### Point defects in crystals that contain arsenic: change in volume per atom and distance to the site's neighbours

Here are the change in volume per atom and distance to the site's neighbours of 17 point defects in crystals that contain arsenic, as obtained from GFN1-xTB calculations with tblite 0.8.0.

```
crystal      crystal structure                                          defect  change in volume (%)  mean distance to neighbours (Å)
GaAl3As4                 P-43m                      Be-doped, cell of 32 atoms                 -2.53                            2.303
In6As5P                   P3m1                       C-doped, cell of 48 atoms                 -2.50                            2.281
Al3As2P                  I-4m2                      Be-doped, cell of 30 atoms                 -1.92                            2.312
AlIn4As2P3                 R3m                                          25% Zn                 -1.52                            2.528
Al3Ga2SbAs4                R3m                      Mg-doped, cell of 30 atoms                 -0.82                            2.540
In3AsP2                   P3m1                                        8.33% Zn                 -0.59                            2.525
Al3Ga2As5                  R3m                      Zn-doped, cell of 30 atoms                  0.12                            2.533
AlInAsP                   P3m1                      Ga-doped, cell of 36 atoms                  0.21                            2.481
Al2GaAs3                  P3m1                      In-doped, cell of 48 atoms                  0.26                            2.629
In2AsP                     R3m                       S-doped, cell of 28 atoms                  0.38                            2.603
GaAs                     I-4m2  3.7% Si, −2% biaxial strain in the (001) plane                  0.42                            2.372
AlGa3InAs5                 R3m                      Sn-doped, cell of 30 atoms                  0.88                            2.666
Ga6SbAs5                  P31m                      Cd-doped, cell of 36 atoms                  0.92                            2.695
AlGa5As6                  P3m1                      Ge-doped, cell of 36 atoms                  1.01                            2.533
In5As3P2                   R3m                      Se-doped, cell of 30 atoms                  1.48                            2.695
Al4AsP3                    R3m                      Sn-doped, cell of 32 atoms                  2.05                            2.543
GaAlAs2                    R3m                      Se-doped, cell of 28 atoms                  2.39                            2.568
```

- AlIn4As2P3 with 25% Zn and Sn-doped Al4AsP3 have nearly the same distance to the site's neighbours (2.528 Å and 2.543 Å), but clearly different changes in volume per atom: -1.52 % and 2.05 %.
- There is a tendency for the change in volume per atom to be larger where the distance to the site's neighbours is larger.
- An exception to this is Mg-doped Al3Ga2SbAs4 compared with GaAs with 3.7% Si. Its distance to the site's neighbours is larger (2.540 Å against 2.372 Å), and still its change in volume per atom (-0.82 %) is smaller than that of GaAs with 3.7% Si (0.42 %).